Crystals that contain iron and their effective electron mass, density and mean nearest-neighbour distance

Below are 6 crystals that contain iron. Their effective electron mass, density and mean nearest-neighbour distance were calculated with rSCAN. The program was VASP 6.6.1. The mean atomic mass was not calculated. It is taken from the formula.

```
crystal,structure,electron mass (mₑ),density (g/cm³),mean nearest-neighbour distance (Å),mean atomic mass (u)
FeAs2,Pnnm,1.58,7.61,2.356,68.56
TaFeSb,half-Heusler,0.35,11.52,2.560,119.52
Ta4Fe4BiSb3,P-43m,0.36,12.03,2.564,126.79
Ta2Fe2BiSb,P-4m2,0.38,12.53,2.581,134.05
Ta4Fe4Bi3Sb,P-43m,0.38,13.00,2.591,141.32
TaFeBi,half-Heusler,0.38,13.45,2.615,148.59
```

TaFeBi has the largest mean nearest-neighbour distance, with 2.615 Å. FeAs2 has the smallest, with 2.356 Å. Sort the crystals by mean atomic mass and by mean nearest-neighbour distance. The two orders are the same, without exception.